This table holds calculated values of the maximum gap near the Fermi level and substitution energy for 18 point defects in crystals that contain zinc, obtained with r2SCAN in the unnamed code.

| crystal | crystal structure | defect | max. gap near the Fermi level (eV) | substitution energy (eV) |
|---|---|---|---|---|
| ZnSb2O4 | P4_2/mbc | Al-doped, cell of 28 atoms | 2.34 | -2.8 |
| ZnGa2O4 | spinel | Al-doped, cell of 28 atoms | 3.08 | -1.1 |
| ZnGeAs2 | I-42d | Si-doped, cell of 40 atoms | 0.70 | -0.2 |
| MgZn5Te3S3 | Pm | Li-doped, cell of 24 atoms | 1.23 | -0.2 |
| Zn2CdHgSe2S2 | Pm | In-doped, cell of 32 atoms | 0.87 | -0.2 |
| ZnS | R3m | Se-doped, cell of 40 atoms | 2.65 | 0.4 |
| ZnMoO4 | – | Cd-doped, sheet, cell of 36 atoms | 3.32 | 0.7 |
| KZn2BBr2O3 | R32 | Cd-doped, cell of 63 atoms | 4.14 | 0.8 |
| ZnCu2SiS4 | Pmn2_1 | Ge-doped, cell of 32 atoms | 1.44 | 1.0 |
| Zn3CdTe2SeS | Cm | Cl-doped, cell of 32 atoms | 1.27 | 1.1 |
| Zn2CdTe3 | P3m1 | Cu-doped, cell of 24 atoms | 1.30 | 1.3 |
| MgZnTe2 | R3m | Al-doped, cell of 32 atoms | 1.77 | 1.3 |
| ZnCu2SiSe4 | Pmn2_1 | In-doped, cell of 32 atoms | 0.47 | 1.4 |
| Zn4CdTe4Se | Imm2 | Ag-doped, cell of 50 atoms | 1.55 | 1.5 |
| ZnHgSeS | Pmm2 | P-doped, cell of 32 atoms | 0.51 | 1.7 |
| ZnSnP2 | I-42d | W-doped, cell of 32 atoms | 0.40 | 1.7 |
| Zn3Al2SnO8 | Cm | Si-doped, cell of 28 atoms | 2.05 | 2.9 |
| MgZnSiGeO6 | R3 | Ga-doped, cell of 40 atoms | 3.85 | 5.2 |

Comparing the maximum gap near the Fermi level with the substitution energy, we see no consistent pattern in this table. The maximum gap near the Fermi level is largest for Cd-doped KZn2BBr2O3, at 4.14 eV, and smallest for W-doped ZnSnP2, at 0.40 eV.

The defects are neutral, and their energies refer to atoms exchanged with the pure elements.